For 10 crystals of space group C2, the table reports the Young's modulus and bulk modulus, computed at the MACE-MPA-0 level in MACE 0.3.16.

| crystal | Young's modulus (GPa) | bulk modulus (GPa) |
|---|---|---|
| TaNb3Ga4O16 | 179.0 | 177.75 |
| LuTaO4 | 157.5 | 141.59 |
| ScInGe2O7 | 133.6 | 134.21 |
| LaY2ScSi4O14 | 129.2 | 127.61 |
| Al8Cu3Rh | 112.2 | 117.41 |
| Al5Sb2As2P | 83.8 | 68.52 |
| AlGaCu2Te2Se2 | 59.4 | 51.07 |
| CdCu2GeSe2S2 | 58.2 | 58.85 |
| Cu2GePbSe2S2 | 27.6 | 44.22 |
| GaInTeSe | 22.9 | 12.86 |

Crystals with a higher Young's modulus tend to have a higher bulk modulus as well, although the relation is not strict. One case that departs from this is AlGaCu2Te2Se2, whose Young's modulus of 59.4 GPa exceeds the 58.2 GPa of CdCu2GeSe2S2, while its bulk modulus of 51.07 GPa is lower than the 58.85 GPa of CdCu2GeSe2S2. Of the crystals listed, 4 contain selenium. Their mean Young's modulus is 42.0 GPa, against 132.6 GPa for the remainder.